### Crystals of four elements: formation energy and band gap

The following table holds calculated values. It gives the formation energy and band gap for 8 crystals of four elements. The calculations used r2SCAN in VASP.

```
crystal	formation energy (eV/atom)	band gap (eV)
LaCBrN2 (P2_1/m)	-1.4171	3.66
Mg3Zn3SeO5 (R32)	-1.9074	1.41
Ni7Cu4PdSn4 (Pmmm)	-0.0829	0.00
Th3Al2GaRh3 (Amm2)	-0.9649	0.00
LaZnAuSb2 (P3m1)	-0.7022	0.00
NbV2WSi4 (Pmm2)	-0.2077	0.00
CdPb3Te2S2 (Cmm2)	-0.5094	0.00
Ge3Sn2Pb4C3 (P3m1)	0.8253	0.00
```

Among these crystals, the formation energy is highest for Ge3Sn2Pb4C3 (0.8253 eV/atom). It is lowest for Mg3Zn3SeO5 (-1.9074 eV/atom). In most cases, the crystal with the higher formation energy has the smaller band gap. LaCBrN2 and Mg3Zn3SeO5 form an exception. LaCBrN2 has the higher formation energy of the two, with -1.4171 eV/atom against -1.9074 eV/atom. Its band gap, however, is larger, with 3.66 eV against 1.41 eV.